**Crystals of four elements: shear modulus, density and longitudinal speed of sound**

Here are 10 crystals of four elements. Their shear modulus, density and longitudinal speed of sound were calculated with MACE-MPA-0 in MACE. Some of these crystals exist only on paper, and calculations of this kind can't show which of them can be made.

\begin{tabular}{lrrrr}
\hline
crystal & structure & shear modulus (GPa) & density (g/cm³) & longitudinal speed of sound (km/s) \\
\hline
HfTaNbC3 & P3m1 & 209 & 11.62 & 7.24 \\
NaLi3Nb4N8 & R-3m & 84 & 4.91 & 7.06 \\
BaCaZr2O6 & Cmcm & 78 & 5.22 & 6.94 \\
Ba2ZrRuO6 & P4/mmm & 78 & 6.45 & 6.37 \\
HfTaPb2O6 & Fm-3m & 61 & 10.28 & 4.82 \\
Ca2TaBiO6 & C2/m & 52 & 6.54 & 5.56 \\
KBa2BrO6 & Fm-3m & 36 & 5.26 & 4.79 \\
RbAlGeO4 & P6\_3 & 34 & 3.53 & 5.38 \\
AlIn3As3N & P3m1 & 26 & 5.26 & 4.40 \\
SnPb2TeS2 & C2/c & 19 & 6.85 & 3.09 \\
\hline
\end{tabular}

The shear modulus and the longitudinal speed of sound tend to move together: higher shear modulus, higher longitudinal speed of sound. One exception is HfTaPb2O6. Its shear modulus is higher than that of Ca2TaBiO6 (61 GPa vs 52 GPa), but its longitudinal speed of sound is lower (4.82 km/s vs 5.56 km/s). The highest longitudinal speed of sound belongs to HfTaNbC3 (7.24 km/s) and the lowest to SnPb2TeS2 (3.09 km/s).